Table of formation energy, effective electron mass and effective hole mass for crystals of space group Pm

Listed here are 14 crystals of space group Pm with their formation energy, effective electron mass and effective hole mass, as calculated with PBEsol in VASP 6.6.1.

```
crystal,formation energy (eV/atom),electron mass (mₑ),hole mass (mₑ)
Al2GaIn2As3P2,-0.319,0.065,0.15
AlGa2InAs2P2,-0.323,0.080,0.15
AlGaInP3,-0.375,0.142,0.24
Mg3CdTe2Se2,-0.848,0.146,0.39
MgCd3S4,-0.819,0.162,0.43
Al3GaSb3P,-0.166,0.222,0.20
CdGeH2O4,-1.359,0.251,1.51
YAl2GaN4,-1.172,0.262,2.27
Al3InAs3P,-0.381,0.280,0.23
Al8Sb3As2P3,-0.311,0.287,0.25
AlIn3S4,-0.601,0.320,0.42
Li4H8I3ClO4,-1.292,0.343,0.67
Mg2Ge3Sn3O8,-1.567,0.429,3.09
TaNbAs2O8,-2.019,1.477,2.02
```

Averaged over the 4 crystals that contain oxygen, the effective hole mass comes to 1.82 mₑ, against 0.47 mₑ for the rest. A larger effective hole mass mostly goes with a lower formation energy in this table. Compare YAl2GaN4 and CdGeH2O4. Although the effective hole mass of YAl2GaN4 (2.27 mₑ) is larger than that of CdGeH2O4 (1.51 mₑ), the formation energy of YAl2GaN4 (−1.172 eV/atom) is higher than that of CdGeH2O4 (−1.359 eV/atom).